## Computed volume per atom, band gap and density across crystals of space group R-3

The values below are volume per atom, band gap and density of 6 crystals of space group R-3, computed with r2SCAN+rVV10 as implemented in VASP 6.6.1.

| crystal | volume per atom (Å³) | band gap (eV) | density (g/cm³) |
|---|---|---|---|
| NaNbI6 | 37.33 | 0.73 | 4.9 |
| SrHfBr6 | 34.43 | 3.12 | 4.5 |
| ScAlH6 | 7.22 | 1.60 | 2.2 |
| BaTeH6 | 14.10 | 0.32 | 4.0 |
| ZrSnI6 | 39.49 | 1.20 | 5.1 |
| CaSiH6 | 8.44 | 2.21 | 1.8 |

Of all entries, ZrSnI6 has the largest volume per atom, 39.49 Å³, and ScAlH6 the smallest, 7.22 Å³. In this table, density and volume per atom tend to rise together. ScAlH6 has a higher density than CaSiH6 (2.2 g/cm³ against 1.8 g/cm³), yet its volume per atom is smaller: 7.22 Å³ against 8.44 Å³. The workflow computes density as mean atomic mass over volume per atom. For mass in u and volume in Å³, the factor 1.6605 converts the result to g/cm³.